The minimum optical phonon frequency, elastic constant C11 and mean nearest-neighbour distance of 10 crystals of space group P4/mmm were calculated with MACE-MPA-0 in MACE and are tabulated below.

```
crystal    min. optical phonon at Γ (cm⁻¹)  C11 (GPa)  mean nearest-neighbour distance (Å)
InCuSn2                             -62.70         58                                 3.19
HfNiPb5                             -42.92         66                                 2.99
TiAg3                                73.18        128                                 2.91
Fe2NiRu                             135.71        200                                 2.50
CaCd2PbO4                          -160.16        205                                 2.32
FeCo6Pt                             108.39        265                                 2.53
Co3NiCu4                             74.86        288                                 2.49
NbAl5Co4                             93.63        294                                 2.50
Ca2TaFeO6                           -63.43        328                                 2.10
LaGeB12                            -151.11        365                                 1.87
```

The highest elastic constant C11, 365 GPa, belongs to LaGeB12, the lowest, 58 GPa, to InCuSn2. A higher elastic constant C11 tends to go with a smaller mean nearest-neighbour distance. Although the elastic constant C11 of NbAl5Co4 is higher than that of CaCd2PbO4 (294 GPa against 205 GPa), its mean nearest-neighbour distance is larger (2.50 Å against 2.32 Å). Imaginary phonon frequencies are listed in the table as negative values. Their presence shows that the structure is unstable in the given form.